**Calculated band gap and elastic constant C44 of crystals of space group R3m**

The table below lists the band gap and elastic constant C44 of 8 crystals of space group R3m, as calculated with PBE in the unnamed plane-wave code.

```
crystal	band gap (eV)	C44 (GPa)
GaAlSb2	0.166	26
Ga4P3N	0.000	46
In2CS	0.000	20
B4P3N	0.918	145
In4P3N	0.000	27
BaCaNCl	1.785	20
Al4P3N	0.412	42
Sn4Te3S5	0.000	13
```

The highest elastic constant C44 in the table belongs to B4P3N (145 GPa), the lowest to Sn4Te3S5 (13 GPa). For these crystals, knowing the band gap tells us little about the elastic constant C44. Grouping the table, we obtain a mean elastic constant C44 of 65 GPa for the 4 crystals that contain phosphorus and of 20 GPa for all others.